This table holds calculated formation energy and volume per atom for 8 crystals of three elements. The calculations were done in SevenNet 0.13.0 at the SevenNet-0 level. The mean atomic mass in the table is not a result of the calculations. It follows directly from the formula.

\begin{tabular}{lrrrr}
\hline
crystal & structure & formation energy (eV/atom) & mean atomic mass (u) & volume per atom (Å³) \\
\hline
LaAlSe3 & R3c & -1.29 & 81 & 31.81 \\
Be3HgS4 & Cm & -0.69 & 44 & 17.42 \\
AlCuPd2 & P4/mmm & -0.61 & 76 & 13.93 \\
TaW2N3 & P-62c & -0.43 & 98 & 10.72 \\
AlGaTe3 & C2/m & -0.31 & 96 & 30.02 \\
Ti3AlRu8 & R3m & -0.13 & 82 & 15.35 \\
K2CdH4 & I4/mmm & -0.13 & 28 & 16.43 \\
SiGeSn2 & P-4m2 & 0.09 & 85 & 28.72 \\
\hline
\end{tabular}

The volume per atom ranges from 10.72 Å³ for TaW2N3 to 31.81 Å³ for LaAlSe3. Knowing the formation energy of a crystal in this table tells little about its volume per atom.